Results for crystals of space group F-43m: effective electron mass and minimum direct gap

The table below lists the effective electron mass and minimum direct gap of 7 crystals of space group F-43m, calculated with r2SCAN in GPAW 26.7.0. Structural relaxation was done beforehand, with PBE. Note the mean atomic mass column: it comes straight from the formula rather than from the calculations.

```
crystal     electron mass (mₑ)  mean atomic mass (u)  minimum direct gap (eV)
SiCO4                     0.64                    17                    6.316
SiGeO4                    0.48                    27                    4.812
SnSiO4                    0.49                    35                    3.555
HfSiO4                    0.64                    45                    5.364
HgSO4                     0.48                    49                    2.385
TlClO4                    0.80                    51                    5.091
SrLaZnSbO6                0.29                    51                    2.715
```

TlClO4 has the largest effective electron mass in the table, at 0.80 mₑ, whereas the smallest effective electron mass belongs to SrLaZnSbO6, at 0.29 mₑ. The effective electron mass and the minimum direct gap broadly move together. A crystal with a larger effective electron mass will usually have a larger minimum direct gap, though not always. The trend does not hold everywhere. Compare TlClO4 and SiCO4, with an effective electron mass of 0.80 mₑ and 0.64 mₑ respectively. Although TlClO4 has the larger effective electron mass, its minimum direct gap of 5.091 eV is smaller than the 6.316 eV found for SiCO4.